## Worked example: volume per atom and formation energy of crystals that contain tin

Using VASP with PBE, volume per atom and formation energy were computed for 14 crystals that contain tin, and these values make up the table below.

| crystal | structure | volume per atom (Å³) | formation energy (eV/atom) |
|---|---|---|---|
| ScRe5Sn2C2 | I4/mmm | 14.85 | 0.282 |
| Si8Ge6Sn3Pb3 | Pm | 26.73 | 0.223 |
| SiSn | I2_12_12_1 | 27.57 | 0.133 |
| In3CuAg2Sn2 | Pm | 23.45 | 0.044 |
| Ge4SnTe3Se2 | I4mm | 27.66 | -0.131 |
| TiSn2N4 | I-42d | 14.77 | -0.184 |
| GeSnSb2Se5 | Cm | 28.61 | -0.262 |
| Ti3Sn | Cu3Au type | 18.08 | -0.263 |
| Ca3Ni3Cu5Sn4 | P6_3mc | 18.31 | -0.307 |
| Ba2Sr2Si5Sn3 | Cm | 28.90 | -0.362 |
| Sn4Se3S | Pmmm | 27.14 | -0.420 |
| SnO2 | R32 | 26.99 | -1.278 |
| Ta2GeSnO8 | I-4 | 11.58 | -2.097 |
| Ba3Zr2SnO9 | P-3m1 | 14.92 | -2.966 |

Of all entries, Ba2Sr2Si5Sn3 shows the largest volume per atom (28.90 Å³), while Ta2GeSnO8 shows the smallest (11.58 Å³). For this set, knowing formation energy tells us little about volume per atom.